The following table holds change in volume per atom, distance to the site's neighbours and maximum gap near the Fermi level of 11 point defects in crystals that contain titanium, as computed with PBE in Quantum ESPRESSO.

```
crystal	crystal structure	defect	change in volume (%)	mean distance to neighbours (Å)	max. gap near the Fermi level (eV)
TiSiO4	Cmmm	6.25% F	0.89	2.0795	1.364
TiPtGe	half-Heusler	Au-doped, cell of 24 atoms	0.86	2.6440	0.884
TiPtSi	half-Heusler	Au-doped, cell of 24 atoms	0.80	2.6021	0.903
HfTi2GeO8	P2/m	N-doped, cell of 24 atoms	0.77	2.0193	0.628
HfTiO4	Cm	4.17% N	0.72	2.1204	1.750
TiNiSn	I-4m2	25% Nb, +0.75% biaxial strain in the (001) plane	0.39	2.5730	0.554
PbTiO3	P4mm	25% Al	0.28	1.8089	2.532
CaTi2PbO6	P4mm	Ba-doped, cell of 40 atoms	0.27	2.7762	2.163
Hf3TiO8	P-43m	Si-doped, cell of 48 atoms	-0.61	1.6854	3.379
K2TiF6	P-3m1	Ba-doped, cell of 27 atoms	-0.84	2.8843	4.965
BaTiO3	R3m	La-doped, −1.6% biaxial strain in the (0001) plane, cell of 35 atoms	-1.97	2.7580	1.996
```

The maximum gap near the Fermi level and the change in volume per atom tend to move in opposite directions: a larger maximum gap near the Fermi level usually comes with a smaller change in volume per atom. Compare TiSiO4 with 6.25% F with TiNiSn with 25% Nb: the maximum gap near the Fermi level of TiSiO4 with 6.25% F is larger (1.364 eV against 0.554 eV), and still its change in volume per atom is larger, at 0.89 % against 0.39 %. For the change in volume per atom, TiSiO4 with 6.25% F leads the table with 0.89 %, and La-doped BaTiO3 comes last with -1.97 %.